Using VASP 6.6.1 at the mBJ level, the band gap, effective hole mass and effective electron mass were worked out for 11 crystals that contain potassium, as the table shows. All crystal structures had been relaxed beforehand using PBE. No calculation was needed for the mean atomic mass, which followed from each formula.

| crystal | structure | band gap (eV) | mean atomic mass (u) | hole mass (mₑ) | electron mass (mₑ) |
|---|---|---|---|---|---|
| K6BiSbS8 | Cm | 2.015 | 51.4 | 2.5 | 2.013 |
| K3BiS4 | Cmc2_1 | 1.946 | 56.8 | 1.8 | 1.698 |
| K2Li2HfTiN4 | I-42m | 3.018 | 37.4 | 1.4 | 1.191 |
| KLiTaNbO6 | R3 | 3.469 | 41.6 | 2.0 | 1.116 |
| KLiNb2O6 | R3 | 3.387 | 32.8 | 2.0 | 1.070 |
| K2AgSb | Cmcm | 1.912 | 77.0 | 2.1 | 0.522 |
| K2CuSb | Cmcm | 1.762 | 65.9 | 2.0 | 0.502 |
| KNbS3 | R3m | 0.812 | 45.6 | 0.8 | 0.484 |
| KBiO2 | R-3m | 1.939 | 70.0 | 2.6 | 0.454 |
| KNbSe3 | R3m | 0.349 | 73.8 | 0.6 | 0.432 |
| K2LiSb | Cmcm | 1.804 | 51.7 | 2.3 | 0.266 |

Where the band gap was larger, the effective electron mass was usually larger too. One exception was KLiTaNbO6 compared with K6BiSbS8. Its band gap was larger, at 3.469 eV versus 2.015 eV, but its effective electron mass, at 1.116 mₑ, was smaller than the 2.013 mₑ of K6BiSbS8. At one end of the range was K6BiSbS8, with an effective electron mass of 2.013 mₑ. At the other was K2LiSb, with 0.266 mₑ. Although the band gap of K3BiS4 (1.946 eV) was close to that of K2AgSb (1.912 eV), their effective electron masses differed markedly, at 1.698 mₑ and 0.522 mₑ. The mean effective electron mass was 1.398 mₑ for the 3 crystals that contain sulfur and 0.694 mₑ for the remainder.